### Formation energy and minimum direct gap in crystals of three elements

The table holds the formation energy and minimum direct gap of 12 crystals of three elements. All values are my own calculations with PBE, run in Quantum ESPRESSO.

```
crystal          structure  formation energy (eV/atom)  minimum direct gap (eV)
LuY3O6                  R3                       -3.55                      4.6
BaZrO3    cubic perovskite                       -3.29                      3.4
Mg2Ti3O8            P6_3mc                       -2.94                      2.8
Li4AgF5             I4/mmm                       -2.43                      2.6
CdPb2F6             I4/mmm                       -2.21                      4.1
Cs2BrCl               C2/m                       -1.95                      4.4
MgGeO3                  Cm                       -1.92                      0.3
MnGa2O4             spinel                       -1.73                      0.9
Al2GaN3                 Cm                       -1.07                      3.2
AlInS3            P6_3/mmc                       -0.73                      1.0
LiMgN         half-Heusler                       -0.65                      2.3
Al2CdTe4            spinel                       -0.39                      0.7
```

I see the formation energy and the minimum direct gap moving in opposite directions in most cases: a crystal with a higher formation energy usually has a smaller minimum direct gap. An exception I find is LiMgN, whose formation energy (-0.65 eV/atom) is higher than that of MgGeO3 (-1.92 eV/atom) while its minimum direct gap (2.3 eV) is larger than that of MgGeO3 (0.3 eV). I see the same kind of exception for Cs2BrCl and Mg2Ti3O8. With -1.95 eV/atom, Cs2BrCl has a higher formation energy than Mg2Ti3O8 with -2.94 eV/atom, but its minimum direct gap of 4.4 eV is larger than the 2.8 eV of Mg2Ti3O8.